**Point defects in crystals that contain tin: calculated change in volume per atom and distance to the site's neighbours**

For 13 point defects in crystals that contain tin, the table reports change in volume per atom and distance to the site's neighbours as obtained from calculations with PET-OMat-S. These calculations were carried out in UPET.

```
crystal,crystal structure,defect,change in volume (%),mean distance to neighbours (Å)
Si4GeSn3,P-43m,6.25% Ga,0.4,2.60
Mg2CdSnSe4,P4/mmm,12.5% Cl,1.3,2.92
Ge2SnN4,P2_1/m,"Sb-doped, cell of 42 atoms",1.6,2.00
SnO2,I4_1/amd,"As-doped, cell of 30 atoms",5.2,2.54
SiGe2Sn,R3m,25% C,-13.8,2.26
AuSn,NiAs type,"Ir-doped, cell of 32 atoms",-1.7,2.78
Sn,P6_3/mmc,3.12% P,-1.0,2.71
Sn4Se3S5,Cm,25% Bi,4.1,2.81
PbSnS2,R-3m,"As-doped, cell of 28 atoms",0.1,2.93
LaAuSn,P6_3mc,"8.33% Li, +1.2% biaxial strain in the (0001) plane",0.1,3.05
Cu2ZnSnS4,I-42m,"As-doped, cell of 32 atoms",0.9,2.43
Co3Sn2S2,R-3m,"Br-doped, cell of 28 atoms",2.0,2.34
SiSn2C,P3m1,11.1% N,0.4,2.35
```

- The distance to the site's neighbours and the change in volume per atom do not appear to be related in any clear way in these data.
- Of the crystals listed, As-doped SnO2 has the largest change in volume per atom, at 5.2 %. The smallest change in volume per atom belongs to SiGe2Sn with 25% C, at -13.8 %.
- A mean change in volume per atom of -4.3 % is found for the 3 crystals that contain silicon. The other crystals give a mean of 1.3 %.